Table of density of states near the Fermi level, net spin moment per atom and work function for films that contain cobalt

This table lists the density of states near the Fermi level, net spin moment per atom and work function of 7 films that contain cobalt, which I calculated with AM05 in SIESTA 5.4.2. All structures come from an earlier relaxation with PBEsol, and I used them as they were.

| crystal | crystal structure | film | DOS within 0.2 eV of the Fermi level (states/eV per atom) | net moment per atom (μB) | work function (eV) |
|---|---|---|---|---|---|
| CoNi(10-10) | R-3m | 5.6 Å | 1.4 | 1.229 | 4.325 |
| FeCo(111) | – | 8 Å, Fe at the surface | 1.3 | 2.025 | 4.945 |
| Co5Pd(110) | P4/mmm | 3.6 Å | 1.2 | 1.570 | 4.515 |
| CoPt(001) | Pmma | 13.7 Å | 1.2 | 1.167 | 5.282 |
| CoCu(100) | C2/m | 12.1 Å | 0.9 | 0.779 | 4.766 |
| VAlFeCo(110) | F-43m | 4.0 Å | 0.9 | 0.001 | 4.419 |
| CoGe(110) | CsCl type | 10.2 Å | 0.7 | 0.223 | 4.485 |

I see a tendency for crystals with a larger net spin moment per atom to have a higher density of states near the Fermi level too, with some exceptions. Against this tendency, the density of states near the Fermi level of FeCo(111) (1.3 states/eV per atom) is lower than that of CoNi(10-10) (1.4 states/eV per atom), although FeCo(111) has a larger net spin moment per atom (2.025 μB against 1.229 μB). The net spin moment per atom ranges from 0.001 μB for VAlFeCo(110) up to 2.025 μB for FeCo(111).